Below are 10 tin-doped crystals that contain oxygen with their substitution energy, maximum atomic spin moment and maximum gap near the Fermi level, as calculated in VASP with PBEsol.

```
crystal    crystal structure                      defect  substitution energy (eV)  max. spin moment of an atom (μB)  max. gap near the Fermi level (eV)
LaYNb2O8                  C2  Sn-doped, cell of 24 atoms                      6.38                              0.18                                 3.5
Li2NbBiO6                 R3  Sn-doped, cell of 40 atoms                     -0.70                              0.09                                 1.6
Sc2AlGaO6                 R3  Sn-doped, cell of 40 atoms                      5.87                              0.29                                 3.1
MnGeO3                   R-3  Sn-doped, cell of 40 atoms                      0.52                              4.39                                 0.8
YVO4                I4_1/amd  Sn-doped, cell of 36 atoms                      6.83                              0.11                                 3.0
AlBiO3                   R3c  Sn-doped, cell of 40 atoms                      0.67                              0.34                                 1.3
LiTi2InO6                 R3  Sn-doped, cell of 40 atoms                      0.98                              0.18                                 2.9
CrBO3                   R-3c  Sn-doped, cell of 40 atoms                      2.37                              2.97                                 1.2
CdSb2O6                P-31m  Sn-doped, cell of 27 atoms                      1.60                              0.08                                 1.4
LaSc2RuO6                 R3  Sn-doped, cell of 40 atoms                     -2.61                              0.54                                 1.2
```

There is a rough trend that the maximum gap near the Fermi level is larger where the substitution energy is higher. Sn-doped CrBO3 and Sn-doped Li2NbBiO6 go the other way. Although the substitution energy of Sn-doped CrBO3 (2.37 eV) is higher than that of Sn-doped Li2NbBiO6 (-0.70 eV), the maximum gap near the Fermi level of Sn-doped CrBO3 (1.2 eV) is smaller than that of Sn-doped Li2NbBiO6 (1.6 eV). The substitution energy ranges from -2.61 eV for Sn-doped LaSc2RuO6 up to 6.83 eV for Sn-doped YVO4. For the defect energies, atoms are exchanged with the pure elements, and the defects carry no charge.